## Formation energy and elastic constant C44 of crystals of space group P3m1 that contain nitrogen from calculation

The formation energy and elastic constant C44 shown in the table for 9 crystals of space group P3m1 that contain nitrogen are not measured but computed, using HSE06 as implemented in the unnamed plane-wave code.

```
crystal  formation energy (eV/atom)  C44 (GPa)
MgTiN2                        −1.30      11.09
NbGaN2                        −0.43      17.59
ZrCdN2                        −0.80      30.09
MgHfN2                        −1.43      34.77
ZrCuN2                        −0.47      34.93
MgZrN2                        −1.39      36.07
WMoN2                          0.01      55.49
ZrZnN2                        −1.02      57.38
AlWN2                         −0.57      81.17
```

Comparing the elastic constant C44 with the formation energy across the table, we find no consistent pattern connecting them.